## Crystals of space group Ccce compared by density and lattice parameter c

Here we turn to 9 crystals of space group Ccce. Their density and lattice parameter c, as calculated with PBE in SIESTA, are listed in the table that follows.

```
crystal  density (g/cm³)  c (Å)
PdSn4              7.620  6.562
In4Ag              7.122  6.543
CuSn4              7.158  6.449
IrSn4              9.158  6.404
In4Pd              7.524  6.398
In4Cu              7.133  6.368
Al4Pt              5.627  5.568
Al4Pd              4.018  5.499
Al4Co              3.333  5.492
```

On the whole, crystals with a larger lattice parameter c also tend to have a higher density, although the trend is not without exceptions. Looking closely, In4Ag and In4Pd do not fit the pattern. The lattice parameter c is 6.543 Å for In4Ag and 6.398 Å for In4Pd, while the density is 7.122 g/cm³ for In4Ag and 7.524 g/cm³ for In4Pd, so the density of In4Ag is lower. Averaging over the 3 crystals that contain aluminium, we obtain a lattice parameter c of 5.520 Å, whereas the rest of the table gives 6.454 Å. In the table, PdSn4 has the largest lattice parameter c and Al4Co the smallest, with values of 6.562 Å and 5.492 Å respectively.